### Band gap and maximum atomic spin moment, computed for crystals that contain nickel

We calculated band gap and maximum atomic spin moment for 6 crystals that contain nickel with r2SCAN+rVV10, using the unnamed code, and put the results in the table below. The structures themselves were relaxed beforehand with HSE06. Just to be clear, the mean atomic mass comes from the formula, not from the calculations.

```
crystal           mean atomic mass (u)  band gap (eV)  max. spin moment of an atom (μB)
Lu2NiO4 (I4/mmm)                  67.5           1.36                             1.514
NiMoO4 (Cmcm)                     36.4           2.36                             1.691
NiWO4 (P2/c)                      51.1           1.80                             1.689
Y2NiO4 (I4/mmm)                   42.9           1.14                             1.516
La2NiO4 (I4/mmm)                  57.2           1.15                             1.538
BaY2NiO5 (Immm)                   50.4           1.55                             1.625
```

The largest maximum atomic spin moment in the table belongs to NiMoO4, at 1.691 μB, and the smallest to Lu2NiO4, at 1.514 μB. There's a general trend here: the larger the maximum atomic spin moment, the larger the band gap, more or less. It doesn't hold for Y2NiO4 compared with Lu2NiO4. Its maximum atomic spin moment is larger (1.516 μB against 1.514 μB), yet its band gap, at 1.14 eV, is smaller than that of Lu2NiO4, at 1.36 eV. With maximum atomic spin moment at 1.691 μB and 1.689 μB, NiMoO4 and NiWO4 are practically twins there, but not in band gap, where they have 2.36 eV and 1.80 eV.